Outward shift of the neighbours and maximum shift of a host atom for point defects in crystals that contain tungsten

This table lists outward shift of the neighbours and maximum shift of a host atom for 8 point defects in crystals that contain tungsten. All values were calculated with r2SCAN in the unnamed code.

| crystal | crystal structure | defect | mean outward shift of neighbours (Å) | max. shift of a host atom (Å) |
|---|---|---|---|---|
| Ta2WMoP4 | Amm2 | Ta vacancy (site 1 of 2), cell of 23 atoms | -0.06 | 0.08 |
| SrW4O12 | Im-3m | W vacancy, cell of 33 atoms | 0.12 | 0.35 |
| WMoN2 | Pmc2_1 | N vacancy (next to 2 Mo and 4 W), cell of 31 atoms | -0.02 | 0.09 |
| WSiGe2O8 | Cmm2 | O vacancy (site 2 of 4), cell of 23 atoms | -0.14 | 0.24 |
| TiIr2WO8 | Immm | Ir vacancy, cell of 23 atoms | 0.17 | 0.26 |
| Nb4WMo5 | P4/mmm | Nb-on-W antisite, cell of 40 atoms | 0.02 | 0.02 |
| Ti3WC2 | Ima2 | Ti-on-W antisite, cell of 24 atoms | 0.01 | 0.05 |
| W4Si5Ge3 | Amm2 | W vacancy (next to 6 Ge and 4 Si), cell of 23 atoms | -0.03 | 0.08 |

The maximum shift of a host atom ranges from 0.02 Å for the Nb-on-W antisite in Nb4WMo5 to 0.35 Å for the W vacancy in SrW4O12. Sorting by maximum shift of a host atom gives no clear order in outward shift of the neighbours. The 3 crystals that contain oxygen have a mean maximum shift of a host atom of 0.28 Å. The others have a mean of 0.06 Å.